Density and volume per atom across crystals of space group P6/mmm

Below are 13 crystals of space group P6/mmm. For each one, the table shows the density and volume per atom that come out of our PBE calculations in the unnamed code.

```
crystal,density (g/cm³),volume per atom (Å³)
BiTe3,5.88,41.8
Sc2GaSbAs2,3.04,39.3
ZrPd3Ge2,4.79,32.1
Na3H,0.98,29.5
Ca2SiN2,1.65,27.5
Al4P,1.76,26.2
Si2Br,3.31,22.8
W2I,13.72,20.0
Ga2Si,5.20,17.8
YN,5.30,16.1
MnSi4,3.75,14.8
BeAl2,2.43,14.3
SiC,3.22,10.3
```

If we scan the density column, W2I comes out on top and Na3H ends up at the bottom. In this table, density and volume per atom don't track each other in any clear way. Take the mean atomic mass in u, divide by the volume per atom in Å³, and multiply by 1.6605. That gives the density in g/cm³.